Table of minimum direct gaps: crystals that contain oxygen

I used VASP 6.6.1 with G0W0@PBEsol to calculate the minimum direct gaps of the 17 crystals that contain oxygen in this table. The structures were relaxed beforehand with PBEsol, not with the method used here. The mean atomic mass needs no calculation beyond the formula itself.

```
crystal                    minimum direct gap (eV)  mean atomic mass (u)
Ba2LaTaO6 (R-3)                              5.338                    69
MgZnO2 (Pmc2_1)                              3.827                    30
CO2 (P3_221)                                 9.289                    15
CuScO2 (P6_3/mmc)                            3.514                    35
CaZnO2 (P3m1)                                3.080                    34
SnO2 (P4_2/nmc)                              1.972                    50
CaHfSO2 (P4/mmm)                             4.179                    57
ZrO2 (P4_2/mnm)                              5.292                    41
CsRbO (half-Heusler)                         3.381                    78
Hf2GeSnO8 (P2/m)                             3.708                    56
TiSnPb2O6 (Pmm2)                             3.714                    68
Ba2CaMoO6 (Fm-3m)                            3.700                    51
CaTiO3 (cubic perovskite)                    3.985                    27
Hf2TiSiO8 (I-4m2)                            6.198                    47
MgZn2CdO4 (P3m1)                             1.262                    41
GaAgO2 (R-3m)                                3.100                    52
SiSn3O8 (Cmmm)                               2.983                    43
```

- CO2 has the largest minimum direct gap in the table, 9.289 eV, and MgZn2CdO4 has the smallest minimum direct gap, 1.262 eV.
- I see no clear relation between minimum direct gap and mean atomic mass in this table.
- Among the entries, 3 crystals contain zinc. Their mean minimum direct gap is 2.723 eV, while the others average 4.311 eV.